### Chlorine-doped crystals: calculated distance to the site's neighbours, change in volume per atom and substitution energy

Using PET-OMat-S calculations run in UPET 0.3.1, the distance to the site's neighbours, change in volume per atom and substitution energy were determined for 11 chlorine-doped crystals. The results are shown below.

```
crystal,crystal structure,defect,mean distance to neighbours (Å),change in volume (%),substitution energy (eV)
Re3MoTe4S4,R3m,"Cl-doped, cell of 24 atoms",2.43,-0.25,1.3
KY2CuS4,Cmcm,"Cl-doped, cell of 32 atoms",2.94,0.17,0.1
TiMoP2,Imm2,"Cl-doped, cell of 36 atoms",2.54,0.29,1.5
PtS,P4_2/mmc,"Cl-doped, cell of 32 atoms",2.41,0.47,1.2
Se,P3_121,"Cl-doped, −0.8% biaxial strain in the (0001) plane, cell of 27 atoms",2.67,0.77,-0.1
Na2Ga2Se3,C2/m,"Cl-doped, cell of 28 atoms",2.67,0.98,-0.3
Sn3Te2Se,P-3m1,"Cl-doped, cell of 24 atoms",3.15,1.13,-0.3
ZrHfC2,R-3m,"Cl-doped, cell of 64 atoms",2.52,1.28,-0.3
ZrHf7CN7,Cm,"Cl-doped, cell of 32 atoms",2.49,3.09,3.8
TiTaC2,R-3m,"Cl-doped, cell of 28 atoms",2.47,3.83,2.0
MnB2,P6/mmm,"Cl-doped, cell of 24 atoms",2.33,12.96,5.0
```

The distance to the site's neighbours and the substitution energy broadly move in opposite directions. Where the distance to the site's neighbours is larger, the substitution energy is usually lower. A counterexample is provided by Cl-doped KY2CuS4, whose distance to the site's neighbours of 2.94 Å is larger than the 2.52 Å of Cl-doped ZrHfC2, while its substitution energy of 0.1 eV is higher than that of Cl-doped ZrHfC2, which is -0.3 eV.